### Crystals of space group Fm-3m and their density and lattice thermal conductivity at 300 K

We ran PET-OMAD-S calculations in UPET on 10 crystals of space group Fm-3m, and what you see in the table are the resulting density and lattice thermal conductivity at 300 K.

```
crystal	density (g/cm³)	lattice thermal conductivity at 300 K (W/(m K))
Ba2ZnWO6	7.76	3.8
Ba2HfTiO6	7.40	6.5
Ba2ZnTeO6	6.84	3.0
Ba2TiSnO6	6.71	6.5
Ba2ZnMoO6	6.71	3.4
Ba2ZrTiO6	6.26	5.9
Sr6HfO8	5.43	4.4
Sr6SnO8	5.02	4.6
Sr6ZrO8	4.84	4.4
Sr6TiO8	4.72	3.9
```

For lattice thermal conductivity at 300 K and density, there's no clear pattern across the table. For the lattice thermal conductivity at 300 K, the 3 crystals that contain zinc give a mean of 3.4 W/(m K), and all the others a mean of 5.2 W/(m K).